Crystals of space group P3m1 that contain arsenic: Poisson's ratio, lattice parameter a and bulk modulus

This page gathers Poisson's ratio, lattice parameter a and bulk modulus for 13 crystals of space group P3m1 that contain arsenic. None of these numbers are measured. They come from PBEsol calculations run in VASP 6.6.1.

```
crystal      Poisson's ratio   a (Å)  bulk modulus (GPa)
GaB2As2P               0.252  3.4952               108.4
Ga2BAs3                0.237  3.7972                82.3
Al3AsP2                0.274  3.9174                81.7
Al2GaAsP2              0.264  3.9111                80.8
Ga4B2Sb3As3            0.293  3.9728                67.1
Al2InAs3               0.278  4.1115                66.0
GaIn2AsP2              0.283  4.1005                65.8
Ga5InAs6               0.258  4.0399                65.3
Ga2InAs3               0.268  4.1041                62.9
GaIn5As3P3             0.291  4.1708                61.6
AlIn2As3               0.287  4.2086                60.8
AlInSbAs               0.292  4.3233                54.2
AlIn2SbAs2             0.297  4.3090                53.7
```

- On the whole, a larger lattice parameter a goes with a higher Poisson's ratio in this table. Expect some exceptions.
- An example that breaks the pattern: Al2InAs3 (lattice parameter a 4.1115 Å, Poisson's ratio 0.278) and Ga4B2Sb3As3 (lattice parameter a 3.9728 Å, Poisson's ratio 0.293). Although the lattice parameter a of Al2InAs3 is larger, its Poisson's ratio is lower.
- Another exception is Ga5InAs6: it has a larger lattice parameter a than Al3AsP2 (4.0399 Å versus 3.9174 Å), but its Poisson's ratio is lower (0.258 versus 0.274).
- Crystals that contain antimony (3 of them) have a mean Poisson's ratio of 0.294, whereas the other crystals average 0.269.
- AlIn2SbAs2 comes out on top in Poisson's ratio, at 0.297, while Ga2BAs3 sits at the bottom with 0.237.